Listed below are 12 crystals of space group P-3m1 with their mean nearest-neighbour distance and elastic constant C11. The values were calculated in UPET at the PET-OMat-S level.

```
crystal    mean nearest-neighbour distance (Å)  C11 (GPa)
Hf2NbCN2                                 2.263     451.41
FeAuTe2                                  2.691      96.55
Pb3SeS2                                  3.031      78.97
CoRu2Si6                                 2.376     197.88
MnFe2                                    2.435     330.27
ZrAlN2                                   2.157     451.32
Zr2InS3                                  2.734     108.04
ZrCrN2                                   2.176     359.12
Ti2AlN3                                  2.069     490.40
BaZrP2O8                                 1.707     150.86
SrSi2Sn2                                 2.850      72.96
Sn2PbSe2S                                2.996      77.99
```

In most cases, a higher elastic constant C11 went with a smaller mean nearest-neighbour distance. One counterexample was Hf2NbCN2, whose elastic constant C11 of 451.41 GPa was higher than that of BaZrP2O8, at 150.86 GPa. Its mean nearest-neighbour distance, 2.263 Å, was nevertheless larger than the 1.707 Å found for BaZrP2O8. Another exception concerned Pb3SeS2 and SrSi2Sn2. Although Pb3SeS2 had the higher elastic constant C11, at 78.97 GPa against 72.96 GPa, its mean nearest-neighbour distance was larger, at 3.031 Å against 2.850 Å for SrSi2Sn2. The largest mean nearest-neighbour distance in the table, 3.031 Å, was found for Pb3SeS2. The smallest, 1.707 Å, was found for BaZrP2O8.